Calculated Drude plasma energy and Fermi velocity for crystals of space group P6_3/mmc

This table records the calculated Drude plasma energy and Fermi velocity for 7 crystals of space group P6_3/mmc. All calculations were done with r2SCAN in the unnamed plane-wave code.

```
crystal	Drude plasma energy (eV)	mean Fermi velocity (×10⁵ m/s)
Ag	9.1	14.403
Au	9.0	13.969
Cd	8.1	11.203
Rh	8.3	4.295
TaGe	4.7	4.052
Pt	7.1	3.594
Pd	5.8	2.396
```

The Drude plasma energy ranged from 4.7 eV for TaGe to 9.1 eV for Ag, so these two crystals had the lowest and the highest Drude plasma energy in the set. The Drude plasma energy and the Fermi velocity mostly rose together: crystals with a higher Drude plasma energy generally showed a higher Fermi velocity. Rh did not follow this tendency. Its Drude plasma energy was higher than that of Cd (8.3 eV against 8.1 eV), yet its Fermi velocity was lower, at 4.295 ×10⁵ m/s against 11.203 ×10⁵ m/s.